# Maximum atomic spin moment and maximum gap near the Fermi level across nitrogen-doped crystals

So we have 11 nitrogen-doped crystals. For each, the table shows the maximum atomic spin moment and maximum gap near the Fermi level, calculated with r2SCAN+D3(BJ)-ATM. The code was the unnamed code.

\begin{tabular}{lrrrr}
\hline
crystal & crystal structure & defect & max. spin moment of an atom (μB) & max. gap near the Fermi level (eV) \\
\hline
KNbO3 & Amm2 & N-doped, cell of 40 atoms & 0.67 & 0.94 \\
MgSb2O6 & P4\_2/mnm & N-doped, cell of 36 atoms & 0.70 & 1.91 \\
ThO2 & I4/mmm & N-doped, −2\% biaxial strain in the (001) plane, cell of 24 atoms & 0.62 & 3.96 \\
Ba2LaSbO6 & R-3 & N-doped, cell of 40 atoms & 0.64 & 2.80 \\
Ba2LaRuO6 & P-1 & N-doped, cell of 40 atoms & 1.80 & 0.46 \\
SnO2 & P4\_2/mnm & N-doped, cell of 48 atoms & 0.73 & 1.86 \\
InGaZnO4 & R3m & N-doped, cell of 28 atoms & 0.49 & 1.32 \\
MgO & I4/mmm & N-doped, +0.8\% biaxial strain in the (001) plane, cell of 54 atoms & 0.58 & 4.34 \\
ZnO & wurtzite & N-doped, cell of 36 atoms & 0.34 & 0.97 \\
SrTiO3 & cubic perovskite & N-doped, cell of 40 atoms & 0.55 & 1.40 \\
Si3GeO8 & Cmmm & N-doped, cell of 48 atoms & 0.61 & 3.29 \\
\hline
\end{tabular}

For the maximum gap near the Fermi level, the two ends are N-doped MgO at 4.34 eV and N-doped Ba2LaRuO6 at 0.46 eV. What about the maximum atomic spin moment and the maximum gap near the Fermi level? In this table I don't see a clear link between them.